**Calculated Young's modulus, formation energy and lattice parameter a of crystals of space group Fm-3m that contain oxygen**

For 12 crystals of space group Fm-3m that contain oxygen, the table gives the Young's modulus, formation energy and lattice parameter a, as calculated with PBEsol in VASP 6.6.1.

| crystal | Young's modulus (GPa) | formation energy (eV/atom) | a (Å) |
|---|---|---|---|
| LuScAl2O6 | 356 | −3.13 | 7.2504 |
| LaYAl2O6 | 353 | −3.39 | 7.4528 |
| Sr2TiMnO6 | 294 | −2.86 | 7.6653 |
| Sr2HfTiO6 | 267 | −3.38 | 7.9879 |
| K2TaBiO6 | 247 | −1.97 | 8.1551 |
| BaCaSn2O6 | 232 | −2.26 | 8.1529 |
| Ba2YNbO6 | 208 | −3.21 | 8.4231 |
| Ba2MgTeO6 | 198 | −2.43 | 8.1031 |
| Ca2NiWO6 | 194 | −2.31 | 7.7343 |
| Ba2NiMoO6 | 192 | −2.29 | 8.0088 |
| CsKBi2O6 | 168 | −1.12 | 8.5516 |
| Na6AgAuO2 | 51 | −0.70 | 9.1445 |

In most cases, the crystal with the higher Young's modulus has the smaller lattice parameter a. This does not hold for K2TaBiO6 and Ca2NiWO6. The Young's modulus of K2TaBiO6, 247 GPa, exceeds the 194 GPa of Ca2NiWO6, but the lattice parameter a of K2TaBiO6 is larger: 8.1551 Å against 7.7343 Å. A further counterexample is Ba2YNbO6 compared with Ba2NiMoO6. Its Young's modulus is higher (208 GPa against 192 GPa), and its lattice parameter a is nevertheless larger (8.4231 Å against 8.0088 Å).